We ran PBEsol calculations in VASP 6.6.1 on 8 point defects in crystals that contain carbon, and what you see in the table are the resulting defect formation energy and gap between filled and empty levels.

```
crystal,crystal structure,defect,defect formation energy (eV),gap between filled and empty levels (eV)
GeSiC2,P6_3mc,"Ge interstitial, cell of 33 atoms",9.37,0.00
Sc2CS,R3m,"Sc vacancy (13-fold site), cell of 27 atoms",5.56,0.05
Ba2Li2CS,P-6m2,"S vacancy, cell of 23 atoms",4.58,0.09
SiC,P6_3mc,"C vacancy (site 1 of 3), cell of 47 atoms",3.43,0.25
Si6Ge3C,Cm,"Si vacancy (site 5 of 6), cell of 29 atoms",2.21,0.00
SiPbC2,P3m1,"Si-on-C antisite (site 6 of 6), cell of 36 atoms",0.96,0.00
HfC,zinc blende,"Cu interstitial, cell of 33 atoms",-0.95,0.00
SiSn3C4,P-43m,"Si-on-Sn antisite, cell of 32 atoms",-1.60,1.51
```

So here the defect formation energy doesn't follow the gap between filled and empty levels in any obvious way. Among these crystals, the Ge interstitial in GeSiC2 has the highest defect formation energy, 9.37 eV, while the Si-on-Sn antisite in SiSn3C4 has the lowest, -1.60 eV.